Listed: mean nearest-neighbour distance and maximum zone-centre phonon frequency without LO shift of 16 crystals of space group R-3, computed with SevenNet-l3i5 in SevenNet.

| crystal | mean nearest-neighbour distance (Å) | max. phonon at Γ, no LO shift (cm⁻¹) |
|---|---|---|
| La2TiInO6 | 2.1223 | 472.91 |
| NaBrF6 | 2.0062 | 552.38 |
| CoSnO3 | 2.0669 | 554.37 |
| RbBrF6 | 2.0452 | 555.45 |
| La2CuSnO6 | 2.1432 | 563.64 |
| KBrF6 | 2.0313 | 564.54 |
| ZnIn2SnO6 | 2.1139 | 612.30 |
| HfNiO3 | 2.0359 | 624.42 |
| La2LuAlO6 | 2.0587 | 681.24 |
| In2CdSiO6 | 1.9353 | 695.24 |
| La2CdSiO6 | 1.9922 | 695.91 |
| Li16Sb2N8O | 2.0261 | 699.71 |
| MoSnH2O6 | 1.5741 | 1267.88 |
| NbBiH2O6 | 1.5840 | 1275.13 |
| MoGeH2O6 | 1.5589 | 1280.26 |
| MoSiH2O6 | 1.5469 | 1358.31 |

A tendency is seen: as the mean nearest-neighbour distance rises, the maximum zone-centre phonon frequency without LO shift mostly falls. Against this trend, the maximum zone-centre phonon frequency without LO shift of ZnIn2SnO6 (612.30 cm⁻¹) is higher than that of NaBrF6 (552.38 cm⁻¹), even though the mean nearest-neighbour distance of ZnIn2SnO6 (2.1139 Å) is larger than that of NaBrF6 (2.0062 Å). A further exception is found for La2LuAlO6 and KBrF6: La2LuAlO6 has the larger mean nearest-neighbour distance (2.0587 Å against 2.0313 Å), yet its maximum zone-centre phonon frequency without LO shift is higher than that of KBrF6 (681.24 cm⁻¹ against 564.54 cm⁻¹). At 2.1432 Å, the mean nearest-neighbour distance of La2CuSnO6 is the largest in the table. The smallest is that of MoSiH2O6, at 1.5469 Å. The mean nearest-neighbour distance increases at each step down the group: MoSiH2O6 1.5469 Å, MoGeH2O6 1.5589 Å, MoSnH2O6 1.5741 Å.